**Crystals of space group P3m1: density and longitudinal speed of sound**

For 14 crystals of space group P3m1, the table reports the density and longitudinal speed of sound. These are calculated values: VASP 6.6.1 was used with PBE throughout.

| crystal | density (g/cm³) | longitudinal speed of sound (km/s) |
|---|---|---|
| Mg2PBr | 2.831 | 5.1 |
| MgSiN2 | 3.011 | 9.3 |
| Al2AsN | 3.634 | 6.5 |
| B4AsPN2 | 3.927 | 9.8 |
| AlGaB2N4 | 4.224 | 9.8 |
| Al2GaSbAs2 | 4.232 | 4.9 |
| YAlO3 | 4.310 | 5.5 |
| Al4Bi2SbP | 4.850 | 4.1 |
| In2AsP | 4.975 | 4.2 |
| ZnBeTeSe | 5.035 | 4.4 |
| ZnCd2HgS4 | 5.180 | 3.9 |
| Cd4Te2SeS | 5.285 | 3.3 |
| ZnCd2HgSe4 | 5.877 | 3.4 |
| ZnCd2HgTe4 | 5.987 | 3.0 |

The longitudinal speed of sound decreases step by step along ZnCd2HgS4 3.9 km/s, ZnCd2HgSe4 3.4 km/s, ZnCd2HgTe4 3.0 km/s, where one element is exchanged for the one below it in the same group. As a general tendency, the density is lower where the longitudinal speed of sound is higher. Not every pair follows the trend. AlGaB2N4, whose longitudinal speed of sound is higher than that of Mg2PBr (9.8 km/s versus 5.1 km/s), has a density of 4.224 g/cm³, which is higher than the 2.831 g/cm³ found for Mg2PBr. Averaged over the 4 crystals that contain nitrogen, the longitudinal speed of sound is 8.9 km/s. For the remaining crystals the mean is 4.2 km/s.

Volumes calculated with PBE tend to be slightly larger than measured ones. The densities are therefore slightly too low.